The following table gives the formation energy and mean nearest-neighbour distance for 10 crystals that contain gallium. The values are results of PBEsol calculations run in GPAW.

```
crystal,structure,formation energy (eV/atom),mean nearest-neighbour distance (Å)
Ti2Ga2GeSn,P4mm,-0.3809,2.652
AlGa2Sb3,Cm,-0.1284,2.648
GaAgTeS,P3m1,-0.1694,2.675
Ga3Cd5,R-3m,0.0387,2.943
MnGaFe2,Heusler,-0.1135,2.441
Ga2SbAs,P-6m2,-0.0067,2.710
Al4GaTl3,R-3m,0.2444,3.103
AlGaS3,R3c,-0.8533,2.384
LaGaTe2H2,Pmm2,-0.3812,2.375
GaPb2,I4/mmm,0.0329,3.157
```

As a rule, though not without exceptions, a larger mean nearest-neighbour distance is accompanied by a higher formation energy. The trend does not hold for all pairs. The mean nearest-neighbour distance of Ti2Ga2GeSn is larger than that of MnGaFe2 (2.652 Å against 2.441 Å), but its formation energy is lower (−0.3809 eV/atom against −0.1135 eV/atom). The crystals Al4GaTl3 and AlGaS3 mark the two ends of the range in formation energy, with 0.2444 eV/atom and −0.8533 eV/atom, respectively. With a mean nearest-neighbour distance of 2.384 Å, AlGaS3 is nearly matched by LaGaTe2H2 (2.375 Å) in this respect, yet the formation energy differs markedly, being −0.8533 eV/atom for AlGaS3 and −0.3812 eV/atom for LaGaTe2H2.